# Results for crystals of space group P-42_1m: elastic constant C11, volume per atom, elastic constant C13 and elastic constant C33

Below are 8 crystals of space group P-42_1m. For each, the elastic constant C11, volume per atom, elastic constant C13 and elastic constant C33 were calculated. The calculations used PBEsol in VASP.

| crystal | C11 (GPa) | volume per atom (Å³) | C13 (GPa) | C33 (GPa) |
|---|---|---|---|---|
| MgSb2O6 | 213.7 | 11.66 | 106.0 | 296.13 |
| MgS3 | 99.1 | 22.61 | 0.4 | 10.19 |
| BaS3 | 66.8 | 24.01 | 24.6 | 66.14 |
| BaTeS2 | 80.5 | 25.50 | 19.3 | 69.91 |
| BaSe3 | 58.7 | 26.94 | 21.7 | 53.75 |
| BaTe2S | 38.0 | 31.43 | 21.5 | 45.64 |
| MgTe3 | 68.0 | 32.75 | 11.7 | 26.05 |
| BaTe3 | 48.3 | 33.37 | 24.4 | 46.06 |

The volume per atom ranges from 11.66 Å³ for MgSb2O6 to 33.37 Å³ for BaTe3. The elastic constant C11 tends to fall as the volume per atom rises. It is mostly lower where the volume per atom is larger. MgTe3 is an exception. Its volume per atom is larger than that of BaSe3, 32.75 Å³ against 26.94 Å³. Yet its elastic constant C11 is higher, 68.0 GPa against 58.7 GPa.